**Table of ionisation energy and mean nearest-neighbour distance across films with (110) faces**

Using PBEsol in GPAW, we computed the ionisation energy and mean nearest-neighbour distance of 10 films with (110) faces. The table summarizes what came out.

| crystal | crystal structure | film | ionisation energy (eV) | mean nearest-neighbour distance (Å) |
|---|---|---|---|---|
| CsCl(110) | rock salt | 9.8 Å | 5.5 | 3.33 |
| Pb2SeS(110) | P4/mmm | 6.0 Å | 4.4 | 2.71 |
| LiAsSe2(110) | C2/m | 10.8 Å | 5.1 | 2.46 |
| CdGeP2(110) | I-42d | 8.1 Å | 5.3 | 2.36 |
| TiSnS4(110) | Imma | 5.0 Å | 5.9 | 2.34 |
| AgGaS2(110) | I-42d | 12.0 Å | 6.0 | 2.32 |
| In2AsN(110) | – | 9 Å, N at the surface | 4.9 | 2.29 |
| CdO(110) | zinc blende | 9.0 Å | 5.7 | 2.13 |
| Ba2CaMoO6(110) | Fm-3m | 8.9 Å | 5.2 | 2.11 |
| AlN(110) | zinc blende | 4.6 Å | 5.2 | 1.83 |

Comparing the ionisation energy column with the mean nearest-neighbour distance column, we find no clear pattern between the two. The largest mean nearest-neighbour distance in the table belongs to CsCl(110), and the smallest mean nearest-neighbour distance belongs to AlN(110).